## Density, volume per atom and minimum direct gap for a set of crystals of two elements

For 10 crystals of two elements, the density, volume per atom and minimum direct gap were calculated with WC, using SIESTA 5.4.2, and are given in the following table. Mean atomic masses are included for reference. They are fixed by the formula and are not calculated quantities.

\begin{tabular}{lrrrr}
\hline
crystal & density (g/cm³) & mean atomic mass (u) & volume per atom (Å³) & minimum direct gap (eV) \\
\hline
PbBr2 (Pnma) & 6.8 & 122.3 & 29.936 & 3.1 \\
InSe (Pnnm) & 6.2 & 96.9 & 25.762 & 1.1 \\
AgBr (rock salt) & 6.8 & 93.9 & 23.075 & 2.8 \\
K2S3 (Cmc2\_1) & 2.2 & 34.9 & 26.225 & 1.3 \\
TiO2 (P4\_2/nmc) & 4.6 & 26.6 & 9.690 & 2.4 \\
CaF2 (fluorite) & 3.2 & 26.0 & 13.351 & 7.5 \\
MgO (zinc blende) & 2.7 & 20.2 & 12.211 & 3.3 \\
SiO2 (P6\_322) & 2.1 & 20.0 & 15.487 & 6.3 \\
SiO2 (I4\_1/amd) & 3.8 & 20.0 & 8.715 & 6.5 \\
BN (rock salt) & 3.8 & 12.4 & 5.358 & 5.8 \\
\hline
\end{tabular}

With respect to the volume per atom, the extremes are PbBr2 at 29.936 Å³ and BN at 5.358 Å³. A larger volume per atom goes, as a rule, with a higher mean atomic mass. Of SiO2 (P6_322) and TiO2, it is SiO2 (P6_322) that has the larger volume per atom (15.487 Å³, against 9.690 Å³ for TiO2). Its mean atomic mass, however, is lower: 20.0 u against 26.6 u. Averaged over the 4 crystals that contain oxygen, the volume per atom is 11.526 Å³, compared with 20.618 Å³ for the others.